The table below lists the effective electron mass, band gap and density of 6 crystals of space group C2/c that contain arsenic, calculated with r2SCAN in VASP.

```
crystal   electron mass (mₑ)  band gap (eV)  density (g/cm³)
Ag3AsS3                0.968            2.0             5.40
Li7TaAs4               0.707            1.9             3.95
K2As4S7                1.734            2.0             2.98
Li7NbAs4               0.939            1.7             3.29
Cd2As3I                0.272            1.1             5.86
TaAsO5                 0.868            4.1             5.85
```

Crystals with a larger effective electron mass tend to have a lower density, although the relation is not strict. Ag3AsS3 departs from this tendency: its effective electron mass is larger than that of Li7TaAs4 (0.968 mₑ against 0.707 mₑ), yet its density is higher (5.40 g/cm³ against 3.95 g/cm³). Among these crystals, the density is highest for Cd2As3I (5.86 g/cm³) and lowest for K2As4S7 (2.98 g/cm³).